The following volume per atom and density of 9 crystals that contain mercury come from calculations I ran in CP2K 2026.2 with LDA. Note on the table: the mean atomic mass is taken from the formula and is not a calculated quantity.

| crystal | structure | volume per atom (Å³) | mean atomic mass (u) | density (g/cm³) |
|---|---|---|---|---|
| Hg3Bi2 | Pn-3m | 32.47 | 203.9 | 10.429 |
| Al3Hg5 | C2 | 20.82 | 135.5 | 10.806 |
| HgCdTe2 | P-4m2 | 33.77 | 142.1 | 6.985 |
| CdHg2Te3 | Imm2 | 33.81 | 149.4 | 7.338 |
| HgPbI4 | R-3m | 36.73 | 152.6 | 6.898 |
| HgSnPb3S5 | I4mm | 23.39 | 110.1 | 7.819 |
| NiCu2Hg | P4/mmm | 12.82 | 96.6 | 12.511 |
| KHgSb | P6_3/mmc | 32.05 | 120.5 | 6.242 |
| CdHgS2 | P6_3mc | 24.60 | 94.3 | 6.365 |

HgPbI4 has the largest volume per atom in the table, at 36.73 Å³, and NiCu2Hg the smallest, at 12.82 Å³. I see a general tendency for volume per atom and mean atomic mass to increase together. The tendency does not hold for CdHg2Te3 and Hg3Bi2. Although CdHg2Te3 has the larger volume per atom, 33.81 Å³ compared with 32.47 Å³, its mean atomic mass of 149.4 u is lower than the 203.9 u of Hg3Bi2. There is a further exception in my results. For CdHgS2 I obtain a volume per atom of 24.60 Å³ and a mean atomic mass of 94.3 u, whereas for Al3Hg5 the values are 20.82 Å³ and 135.5 u. So CdHgS2 has the larger volume per atom, yet its mean atomic mass is lower than that of Al3Hg5. Hg3Bi2 and KHgSb have nearly the same volume per atom (32.47 Å³ and 32.05 Å³) but clearly different mean atomic mass (203.9 u and 120.5 u).